## Table of elastic constant C44, density of states near the Fermi level, volume per atom and elastic constant C11 for elemental crystals

For 11 elemental crystals, the elastic constant C44, density of states near the Fermi level, volume per atom and elastic constant C11 were calculated with r2SCAN using the unnamed plane-wave code. The results are given in the table.

| crystal | C44 (GPa) | DOS within 0.2 eV of the Fermi level (states/eV per atom) | volume per atom (Å³) | C11 (GPa) |
|---|---|---|---|---|
| Hf (fcc) | 72.0 | 1.3 | 22.40 | 142 |
| Rh (fcc) | 199.2 | 1.3 | 13.71 | 452 |
| Co (Fd-3m) | 114.5 | 0.8 | 11.27 | 300 |
| Re (fcc) | 244.4 | 0.8 | 14.76 | 590 |
| Hf (P6/mmm) | 58.9 | 0.7 | 22.05 | 209 |
| Li (fcc) | 10.9 | 0.5 | 21.02 | 15 |
| In (fcc) | 7.0 | 0.4 | 26.35 | 41 |
| Mg (I4/mmm) | 35.1 | 0.4 | 22.53 | 34 |
| Ga (fcc) | 4.9 | 0.4 | 17.85 | 56 |
| Cu (bcc) | 113.2 | 0.3 | 11.47 | 157 |
| Ag (bcc) | 56.2 | 0.3 | 17.41 | 95 |

The elastic constant C11 ranges from 15 GPa for Li to 590 GPa for Re. The elastic constant C11 tends to increase with the elastic constant C44: crystals whose elastic constant C44 is higher mostly have a higher elastic constant C11. Although the elastic constant C44 of Li (10.9 GPa) is higher than that of Ga (4.9 GPa), the elastic constant C11 of Li (15 GPa) is lower than that of Ga (56 GPa).